Using GPAW 26.7.0 at the PBEsol level, I obtained the maximum atomic spin moment and maximum gap near the Fermi level for 9 point defects in crystals that contain germanium, as tabulated below. Before these calculations, I relaxed the crystal structures with a different method, PBE.

| crystal | crystal structure | defect | max. spin moment of an atom (μB) | max. gap near the Fermi level (eV) |
|---|---|---|---|---|
| CrGeTe3 | – | 25% V, sheet | 2.885 | 0.28 |
| Hf3Ge3N8 | R3 | C-doped, cell of 28 atoms | 0.256 | 0.67 |
| SiGeO4 | C2 | P-doped, cell of 36 atoms | 0.327 | 1.80 |
| Si3Ge3N8 | R3 | Ge vacancy, cell of 27 atoms | 0.271 | 2.20 |
| Si2GeN4 | P2_1/m | Si vacancy (site 1 of 2), cell of 27 atoms | 0.355 | 2.62 |
| Zr3GeO8 | I-42m | Zr vacancy (4-fold site), cell of 23 atoms | 0.411 | 3.53 |
| Si3Ge2O10 | C2 | In-doped, cell of 30 atoms | 0.122 | 3.98 |
| HfGeO4 | I4_1/a | 25% Al | 0.074 | 4.01 |
| Mg2SiGeO6 | R3 | Mg-on-Ge antisite, cell of 40 atoms | 0.110 | 4.28 |

As a rule, though not without exceptions, the crystals with a larger maximum atomic spin moment are those whose maximum gap near the Fermi level is smaller. Compare the Zr vacancy in Zr3GeO8 and C-doped Hf3Ge3N8. The maximum atomic spin moment of the Zr vacancy in Zr3GeO8 is larger (0.411 μB against 0.256 μB), but its maximum gap near the Fermi level is larger (3.53 eV against 0.67 eV), contrary to the tendency.